Crystals of space group Cmmm that contain oxygen: Young's modulus, transverse speed of sound and bulk modulus

This table holds the Young's modulus, transverse speed of sound and bulk modulus of 15 crystals of space group Cmmm that contain oxygen. The numbers come from MACE-MPA-0 calculations run in MACE 0.3.16.

| crystal | Young's modulus (GPa) | transverse speed of sound (km/s) | bulk modulus (GPa) |
|---|---|---|---|
| Bi4TeSeO4 | 65 | 1.6 | 86.0 |
| BaSr2Ta3O9 | 188 | 3.0 | 175.2 |
| Na7InO4 | 57 | 3.0 | 38.0 |
| IrRuO4 | 226 | 3.1 | 254.3 |
| Ba2CaNb3O9 | 158 | 3.2 | 164.9 |
| TaNiO4 | 189 | 3.2 | 134.7 |
| TaVO4 | 198 | 3.2 | 183.9 |
| CrIn2TeO8 | 171 | 3.3 | 150.7 |
| HfSnO4 | 239 | 3.4 | 186.8 |
| Ba2SrZr2SnO9 | 186 | 3.5 | 143.9 |
| Ca3ZnO4 | 127 | 3.5 | 110.5 |
| TaAlO4 | 282 | 4.0 | 202.3 |
| Zr3GeO8 | 218 | 4.0 | 181.1 |
| NbGeO4 | 240 | 4.0 | 189.8 |
| MoTe2O9 | 222 | 4.5 | 131.7 |

The bulk modulus spans from 38.0 GPa for Na7InO4 to 254.3 GPa for IrRuO4. Compare the Young's modulus and bulk modulus columns. Mostly, where the Young's modulus is higher, the bulk modulus is higher too. Not all crystals follow it. MoTe2O9 has a higher Young's modulus than BaSr2Ta3O9, 222 GPa versus 188 GPa. Its bulk modulus, however, is lower: 131.7 GPa versus 175.2 GPa. The Young's modulus of IrRuO4 is 226 GPa. That of MoTe2O9 is 222 GPa, almost the same. Still, their bulk modulus values differ clearly: 254.3 GPa and 131.7 GPa.

Whether all of these crystals can be made is not clear from these calculations. Some of them exist only on paper.